Crystals that contain oxygen: calculated longitudinal speed of sound and maximum zone-centre phonon frequency without LO shift

I ran PBE calculations in VASP 6.6.1 for 13 crystals that contain oxygen, and the table gives the longitudinal speed of sound and maximum zone-centre phonon frequency without LO shift that came out of them.

\begin{tabular}{lrrr}
\hline
crystal & structure & longitudinal speed of sound (km/s) & max. phonon at Γ, no LO shift (cm⁻¹) \\
\hline
Mg2GeO4 & P-3m1 & 6.9 & 748.4 \\
LuSbO4 & P2\_12\_12 & 5.5 & 682.1 \\
AlAsO3 & R3m & 6.1 & 739.8 \\
SiGe2PbO8 & P2 & 6.5 & 770.8 \\
Ba2TiPbO6 & Amm2 & 5.0 & 655.2 \\
MoO3 & ReO3 type & 9.1 & 517.0 \\
ZnO & P4\_2/mnm & 5.6 & 550.0 \\
Zr3GeO8 & Pmmm & 7.7 & 799.9 \\
HfGeO4 & P-42\_1m & 6.7 & 786.6 \\
SrTi2PbO6 & I4mm & 4.5 & 792.1 \\
ScZnInO4 & R3m & 6.3 & 596.1 \\
CaTiSO2 & P3m1 & 7.0 & 622.4 \\
Zn3Ga2O6 & R3m & 6.2 & 618.1 \\
\hline
\end{tabular}

I find the highest longitudinal speed of sound for MoO3, 9.1 km/s, and the lowest for SrTi2PbO6, 4.5 km/s. In this table I see no clear relation between the longitudinal speed of sound and the maximum zone-centre phonon frequency without LO shift.